Crystals that contain aluminium: maximum zone-centre phonon frequency without LO shift, electronic permittivity and formation energy

The table below lists the maximum zone-centre phonon frequency without LO shift, electronic permittivity and formation energy of 6 crystals that contain aluminium. All values were calculated with PBE+D3(BJ) in Quantum ESPRESSO 7.5.

| crystal | structure | max. phonon at Γ, no LO shift (cm⁻¹) | electronic relative permittivity | formation energy (eV/atom) |
|---|---|---|---|---|
| AlBPN | R3m | 854 | 7.102 | −0.814 |
| AlGaSeS | P3m1 | 474 | 6.747 | −0.707 |
| Al4SeS3 | P3m1 | 491 | 6.182 | −0.853 |
| AlPS4 | P-42c | 589 | 4.658 | −0.663 |
| AlBN2 | P-6m2 | 1232 | 4.428 | −0.410 |
| LiAlBr4 | Cmmm | 354 | 3.883 | −1.412 |

The formation energy and the maximum zone-centre phonon frequency without LO shift move mostly in the same direction: a higher formation energy usually goes with a higher maximum zone-centre phonon frequency without LO shift. The formation energy of AlGaSeS is higher than that of AlBPN, −0.707 eV/atom compared with −0.814 eV/atom, and still its maximum zone-centre phonon frequency without LO shift is lower: 474 cm⁻¹ for AlGaSeS, 854 cm⁻¹ for AlBPN. No crystal here exceeds AlBN2 in formation energy, which reaches −0.410 eV/atom, and none falls below LiAlBr4, which comes to −1.412 eV/atom.